We calculated the band gaps of 7 crystals that contain mercury with r2SCAN. The calculations were run in VASP 6.6.1. The results are in the table. The structures used here come from an earlier relaxation with r2SCAN+D3(BJ). The column with the mean atomic mass needs no calculation. The formula is enough to find it.

| crystal | structure | band gap (eV) | mean atomic mass (u) |
|---|---|---|---|
| HgCl | I4/mmm | 2.67 | 118.02 |
| HgBr | I4/mmm | 2.19 | 140.25 |
| HgF | I4/mmm | 1.49 | 109.79 |
| CdHg3O4 | Pm | 0.71 | 97.27 |
| HgF | wurtzite | 0.00 | 109.79 |
| HgGeF6 | P4/mmm | 0.00 | 48.40 |
| HgF | zinc blende | 0.00 | 109.79 |

In the series HgF (I4/mmm) 1.49 eV, HgCl 2.67 eV, HgBr 2.19 eV, one element moves down its group. The band gap does not change in one direction only. The band gap and the mean atomic mass tend to rise together. A crystal with a larger band gap usually has a higher mean atomic mass too. CdHg3O4 and HgF (wurtzite) go against this trend. The band gap of CdHg3O4 is larger (0.71 eV against 0.00 eV). But its mean atomic mass is lower (97.27 u against 109.79 u). The mean band gap is 0.37 eV for the 4 crystals that contain fluorine. It is 1.86 eV for the other crystals.